Using SevenNet-0+D3(BJ) as implemented in SevenNet, we computed the density and lattice parameter a of 12 crystals with the rock-salt structure. The table below summarizes these values. The mean atomic mass listed here is fixed by the formula and is therefore not an outcome of the calculations.

| crystal | density (g/cm³) | mean atomic mass (u) | a (Å) |
|---|---|---|---|
| CsI | 3.800 | 130 | 7.686 |
| CsBr | 3.661 | 106 | 7.282 |
| RbBr | 3.364 | 83 | 6.886 |
| CaTe | 4.445 | 84 | 6.304 |
| CsF | 4.579 | 76 | 6.040 |
| CaSe | 3.908 | 60 | 5.871 |
| NaCl | 2.234 | 29 | 5.580 |
| MgSe | 4.271 | 52 | 5.436 |
| CdS | 5.983 | 72 | 5.433 |
| LiBr | 3.737 | 43 | 5.364 |
| SrO | 5.002 | 52 | 5.162 |
| LiCl | 2.183 | 21 | 5.052 |

- Crystals with a higher mean atomic mass tend to have a larger lattice parameter a as well.
- Compare SrO with NaCl. The mean atomic mass is higher for SrO (52 u against 29 u), but the lattice parameter a of SrO is smaller (5.162 Å against 5.580 Å).
- The values of the lattice parameter a span from 5.052 Å, found for LiCl, to 7.686 Å, found for CsI.